Calculations with PBE+U+D3(BJ)-ATM in the unnamed plane-wave code were carried out for 6 crystals that contain scandium. The table lists the resulting maximum zone-centre phonon frequency without LO shift and band gap.

| crystal | max. phonon at Γ, no LO shift (cm⁻¹) | band gap (eV) |
|---|---|---|
| BaSc2ZrO6 (R32) | 716 | 3.11 |
| BaSc2HfO6 (R32) | 716 | 2.87 |
| ScAlCu2O4 (P-3m1) | 743 | 2.39 |
| BaSc2TiO6 (R32) | 743 | 2.22 |
| ScInCu2O4 (P-3m1) | 707 | 1.31 |
| BaSc2SnO6 (R32) | 722 | 1.25 |

The maximum zone-centre phonon frequency without LO shift did not follow the band gap in any evident way.